**The density of states near the Fermi level and work function of films that contain antimony, as calculated**

Here are 11 films that contain antimony with their density of states near the Fermi level and work function, calculated with HSE06 using the unnamed plane-wave code. Relaxation of the structures was done earlier, with r2SCAN.

| crystal | crystal structure | film | DOS within 0.2 eV of the Fermi level (states/eV per atom) | work function (eV) |
|---|---|---|---|---|
| MnRhSb(110) | half-Heusler | 10.6 Å | 0.4 | 4.39 |
| Zr6ZnSb2(10-10) | P-62m | 19.8 Å | 0.6 | 3.57 |
| YScSb(100) | P4/nmm | 4.3 Å | 1.0 | 3.41 |
| Sc2Sb(101) | P4/nmm | 11.0 Å | 0.8 | 2.74 |
| La2SbTe3(100) | P4/nmm | 6.6 Å | 0.4 | 4.22 |
| Sb3Te2(10-11) | R-3m | 10.9 Å | 0.2 | 4.91 |
| Ti5AlSb2(101) | I4/mcm | 4.6 Å | 0.8 | 3.98 |
| AuSnSb(001) | P2_13 | 10.0 Å | 0.3 | 4.43 |
| In3SbTe2(100) | Immm | 6.5 Å | 0.5 | 4.36 |
| Zr2Sb(100) | I4/mmm | 10.2 Å | 0.7 | 3.55 |
| InAu3Sb2(001) | I4/mmm | 8.6 Å | 0.3 | 4.59 |

The highest density of states near the Fermi level belongs to YScSb(100) (1.0 states/eV per atom), while Sb3Te2(10-11) has the lowest (0.2 states/eV per atom). There is a tendency for a higher density of states near the Fermi level to come with a smaller work function. Ti5AlSb2(101) and Zr2Sb(100) go the other way. The density of states near the Fermi level is 0.8 states/eV per atom for Ti5AlSb2(101) and 0.7 states/eV per atom for Zr2Sb(100), so higher for Ti5AlSb2(101), but the work function of Ti5AlSb2(101) is larger, 3.98 eV against 3.55 eV. Averaged over the 3 crystals that contain tellurium, the density of states near the Fermi level comes to 0.4 states/eV per atom. For the rest it is 0.6 states/eV per atom.